The table below lists the minimum direct gap and mean nearest-neighbour distance of 9 crystals with the cubic perovskite structure, all calculated with AM05 in VASP.

```
crystal  minimum direct gap (eV)  mean nearest-neighbour distance (Å)
SrSiO3                      3.63                                1.981
YAlO3                       3.41                                1.991
LaScO3                      2.77                                2.183
PbZrO3                      2.41                                2.242
CaTiO3                      2.26                                2.085
AlBiO3                      1.93                                2.030
CsPbI3                      1.35                                3.427
CsGeI3                      0.47                                3.214
CsSnI3                      0.32                                3.371
```

The mean nearest-neighbour distance is largest for CsPbI3 (3.427 Å) and smallest for SrSiO3 (1.981 Å). As a general tendency, where the minimum direct gap is larger, the mean nearest-neighbour distance is smaller.

Compare LaScO3 with AlBiO3. The minimum direct gap of LaScO3 is larger (2.77 eV against 1.93 eV), while its mean nearest-neighbour distance is larger (2.183 Å against 2.030 Å). The series CsGeI3 3.214 Å, CsSnI3 3.371 Å, CsPbI3 3.427 Å shows the mean nearest-neighbour distance growing steadily as one element is replaced by the next one down its group.